Below you'll find the band gaps of 9 crystals that contain aluminium. Everything was calculated in PySCF at the PBE+D3 level. The atomic positions and cells were relaxed with PBE first. The mean atomic mass follows directly from the chemical formula, so no calculation was needed for it.

| crystal | structure | band gap (eV) | mean atomic mass (u) |
|---|---|---|---|
| Al2O3 | R-3c | 5.7 | 20.39 |
| GaAlP2 | Pmn2_1 | 1.7 | 39.66 |
| Al4As3P | Pmm2 | 1.5 | 45.46 |
| Al12SbAs9P2 | Pm | 1.4 | 49.24 |
| Al12Sb2As9P | Pm | 1.3 | 53.02 |
| GaAlAs2 | Pmn2_1 | 0.9 | 61.64 |
| AlInAsP | Pmm2 | 0.9 | 61.92 |
| GaAlSb2 | Pmn2_1 | 0.5 | 85.06 |
| AlGa3Sb4 | P3m1 | 0.0 | 90.40 |

Band gap and mean atomic mass mostly pull in opposite directions in this table. Here's a series where only one element changes down the group: GaAlP2 1.7 eV, GaAlAs2 0.9 eV, GaAlSb2 0.5 eV. Band gap goes down at each step.

Calculations like these don't tell us whether all of these crystals can actually be made. Some of them exist only on paper.